Calculated degree of spin polarisation near the Fermi level, formation energy and mean nearest-neighbour distance of crystals of space group P4/mmm

For 6 crystals of space group P4/mmm I ran rVV10 calculations in the unnamed plane-wave code. The table shows the resulting degree of spin polarisation near the Fermi level, formation energy and mean nearest-neighbour distance. The mean atomic mass column comes straight from the chemical formula, not from the calculations.

| crystal | degree of spin polarisation (%) | formation energy (eV/atom) | mean nearest-neighbour distance (Å) | mean atomic mass (u) |
|---|---|---|---|---|
| TiRuPb2O6 | 21 | -1.824 | 2.1436 | 65.93 |
| CsLiCuF4 | 99 | -2.317 | 2.1648 | 39.91 |
| Sr2TiRuO6 | 22 | -2.701 | 2.1267 | 42.02 |
| Ca2TiRuO6 | 25 | -2.612 | 2.0935 | 32.51 |
| Al2CoAg | 13 | -0.312 | 2.5766 | 55.19 |
| Ba2TiRuO6 | 20 | -2.683 | 2.1732 | 51.96 |

The degree of spin polarisation near the Fermi level ranges from 13 % for Al2CoAg up to 99 % for CsLiCuF4. In general, the degree of spin polarisation near the Fermi level goes down as the mean atomic mass goes up. Where the mean atomic mass is higher, the degree of spin polarisation near the Fermi level tends to be lower. I'd point to TiRuPb2O6 and Al2CoAg as one exception. The mean atomic mass is 65.93 u for TiRuPb2O6 and 55.19 u for Al2CoAg, while the degree of spin polarisation near the Fermi level is 21 % for TiRuPb2O6 and 13 % for Al2CoAg, so the degree of spin polarisation near the Fermi level of TiRuPb2O6 is higher despite its higher mean atomic mass. Going down the group (Ca2TiRuO6 25 %, Sr2TiRuO6 22 %, Ba2TiRuO6 20 %), the degree of spin polarisation near the Fermi level falls at every step.